**Calculated lattice parameter c, lattice parameter b, formation energy and bulk modulus for crystals of space group P2/m**

The table lists the lattice parameter c, lattice parameter b, formation energy and bulk modulus of 6 crystals of space group P2/m, calculated with PBE in Quantum ESPRESSO.

| crystal | c (Å) | b (Å) | formation energy (eV/atom) | bulk modulus (GPa) |
|---|---|---|---|---|
| Al2CuPt | 4.864 | 2.858 | -0.48 | 144.68 |
| Al2CuAg | 4.906 | 2.907 | -0.05 | 99.44 |
| Al2CuAu | 4.800 | 3.093 | -0.20 | 105.58 |
| YSc2AlN4 | 5.598 | 3.206 | -1.51 | 185.71 |
| LaSc2AlN4 | 5.975 | 3.225 | -1.24 | 159.13 |
| PdPtS2 | 7.082 | 3.536 | -0.40 | 114.53 |

The highest bulk modulus in the set belongs to YSc2AlN4, at 185.71 GPa, while Al2CuAg has the lowest bulk modulus, at 99.44 GPa. The formation energy and the bulk modulus place the crystals in opposite orders, without exception. For the 3 crystals that contain copper, the mean bulk modulus is 116.57 GPa. The remaining crystals average 153.12 GPa.